Values of effective hole mass and ionisation energy in a set of single layers

All entries in the table come from PBEsol+D3 calculations in SIESTA 5.4.2 and give the effective hole mass and ionisation energy of 6 single layers.

```json
[
  {"crystal": "MgH2O2", "hole mass (mₑ)": 1.1, "ionisation energy (eV)": 4.50},
  {"crystal": "InSe", "hole mass (mₑ)": 4.5, "ionisation energy (eV)": 6.02},
  {"crystal": "HgPbSe2", "hole mass (mₑ)": 0.2, "ionisation energy (eV)": 6.02},
  {"crystal": "MgPb3I8", "hole mass (mₑ)": 1.4, "ionisation energy (eV)": 6.16},
  {"crystal": "SnS2", "hole mass (mₑ)": 0.4, "ionisation energy (eV)": 6.67},
  {"crystal": "LiIO4", "hole mass (mₑ)": 2.5, "ionisation energy (eV)": 8.40}
]
```

Of all entries, InSe has the largest effective hole mass, at 4.5 mₑ, and HgPbSe2 the smallest effective hole mass, at 0.2 mₑ. The table shows no clear relation between ionisation energy and effective hole mass.